Table of ionisation energy, electron affinity and minimum direct gap for films with (111) faces

Using VASP 6.6.1 and r2SCAN, the ionisation energy, electron affinity and minimum direct gap were calculated for 14 films with (111) faces, as listed in the table below.

```
crystal       crystal structure              film  ionisation energy (eV)  electron affinity (eV)  minimum direct gap (eV)
C(111)                  diamond   6.2 Å, H-capped                    3.85                     0.5                    3.323
Li2O(111)          antifluorite             7.9 Å                    4.14                     0.7                    3.461
SrF2(111)              fluorite            16.6 Å                    8.10                     0.9                    7.321
Na2S(111)          antifluorite            11.3 Å                    4.18                     1.2                    3.001
BaCl2(111)             fluorite             8.4 Å                    7.41                     1.3                    6.256
Ba2Si(111)         antifluorite            13.9 Å                    1.96                     1.5                    0.441
Mg2Ge(111)         antifluorite             3.7 Å                    3.59                     2.5                    1.050
Mg3P2(111)                Pn-3m            13.8 Å                    4.28                     2.6                    1.677
Si(111)                 diamond   9.4 Å, H-capped                    4.97                     3.6                    2.140
Cu2O(111)                 Pn-3m            12.2 Å                    4.78                     4.1                    0.656
Cs2TeI6(111)              Fm-3m            13.4 Å                    5.99                     4.2                    1.788
Sn(111)                 diamond  15.1 Å, H-capped                    4.64                     4.5                    0.181
Cs2PtI6(111)              Fm-3m             6.5 Å                    5.71                     4.5                    1.261
Rb2PtI6(111)              Fm-3m            19.3 Å                    5.69                     4.9                    0.792
```

Of all the crystals listed, SrF2(111) comes out with the largest minimum direct gap (7.321 eV), while Sn(111) has the smallest (0.181 eV). In general, where the minimum direct gap is larger, the electron affinity is smaller, with some exceptions. Cs2TeI6(111) and Ba2Si(111) go against this: Cs2TeI6(111) has a minimum direct gap of 1.788 eV and Ba2Si(111) one of 0.441 eV, but the electron affinity is 4.2 eV for Cs2TeI6(111) and 1.5 eV for Ba2Si(111), so that of Cs2TeI6(111) is larger. Likewise, Cs2PtI6(111) does not follow the pattern relative to Cu2O(111). Its minimum direct gap is larger (1.261 eV, compared with 0.656 eV for Cu2O(111)), and yet its electron affinity of 4.5 eV is larger than the value of 4.1 eV for Cu2O(111).